**Calculated formation energy and band gap for crystals that contain carbon**

For 8 crystals that contain carbon, we calculated the formation energy and band gap with SG4, running VASP. Here is what came out.

```
crystal,formation energy (eV/atom),band gap (eV)
MgBe7C4 (P-43m),0.0010,0.77
Mg3BeC2 (Pn-3m),0.3964,0.55
ScIn3C3 (P6_3/mmc),0.5530,0.42
LuIn3C3 (P6_3/mmc),0.5165,0.28
Ti4CN2 (I4/mmm),-1.4040,0.00
Hf4CN2 (I4/mmm),-1.4076,0.00
V2GeC (P6_3/mmc),-0.6109,0.00
V2GeC (R3m),-0.5850,0.00
```

On the whole, the formation energy follows the band gap upward, although some crystals may not fit the trend. Compare MgBe7C4 with ScIn3C3. The band gap is larger for MgBe7C4 (0.77 eV against 0.42 eV), but the formation energy of MgBe7C4 is lower (0.0010 eV/atom against 0.5530 eV/atom). ScIn3C3 comes out on top for formation energy with 0.5530 eV/atom, while Hf4CN2 sits at the bottom with -1.4076 eV/atom.